Below are PET-MAD-S 1.6 values of mean nearest-neighbour distance and surface energy for 7 films that contain carbon, obtained with UPET.

```
crystal        crystal structure    film  mean nearest-neighbour distance (Å)  surface energy (J/m²)
LiBC5(010)                  Amm2   3.8 Å                                1.434                  3.699
PbCO3(001)                  Pnma   8.6 Å                                1.529                  0.340
NbSiC2(11-20)                R3m   4.8 Å                                1.879                  2.085
TaNbVC3(010)                Imm2   8.8 Å                                2.096                  1.511
NbWC2(110)                P4/mmm   4.4 Å                                2.158                  1.239
Zr5C2N3(100)                C2/m  10.9 Å                                2.207                  2.033
Ti2AlC(10-10)           P6_3/mmc  13.3 Å                                2.255                  2.816
```

The mean nearest-neighbour distance ranges from 1.434 Å for LiBC5(010) to 2.255 Å for Ti2AlC(10-10). Here the mean nearest-neighbour distance does not follow the surface energy in any evident way.